Below are 9 crystals of space group R3 with their band gaps, as calculated in VASP with PBEsol0. Before these calculations, all structures were relaxed with PBEsol. The mean atomic mass in the table comes straight from the formula, not from the calculations.

<table>
<tr><th>crystal</th><th>mean atomic mass (u)</th><th>band gap (eV)</th></tr>
<tr><td>ScAl3O6</td><td>22</td><td>7.89</td></tr>
<tr><td>ScGa3O6</td><td>35</td><td>5.77</td></tr>
<tr><td>Li2TaNbO6</td><td>38</td><td>5.73</td></tr>
<tr><td>ScAlIn2O6</td><td>40</td><td>4.84</td></tr>
<tr><td>Y3ScO6</td><td>41</td><td>6.88</td></tr>
<tr><td>Zn2GeSnO6</td><td>42</td><td>3.93</td></tr>
<tr><td>Sc2AlBiO6</td><td>42</td><td>4.71</td></tr>
<tr><td>Sc3BiO6</td><td>44</td><td>4.85</td></tr>
<tr><td>ScGaIn2O6</td><td>44</td><td>4.62</td></tr>
</table>

The largest band gap in the table belongs to ScAl3O6 (7.89 eV), the smallest band gap to Zn2GeSnO6 (3.93 eV). There is a rough trend that the band gap is smaller where the mean atomic mass is higher. Y3ScO6 and Li2TaNbO6 do not follow this. The mean atomic mass of Y3ScO6 is higher (41 u versus 38 u), but its band gap of 6.88 eV is larger than the 5.73 eV of Li2TaNbO6. We see this again for Sc3BiO6 compared with Zn2GeSnO6: the mean atomic mass is 44 u for Sc3BiO6 and 42 u for Zn2GeSnO6, so Sc3BiO6 has the higher mean atomic mass, but the band gap of Sc3BiO6 is larger at 4.85 eV versus 3.93 eV. These results don't settle whether each crystal can be made. Some of them have only ever existed on paper.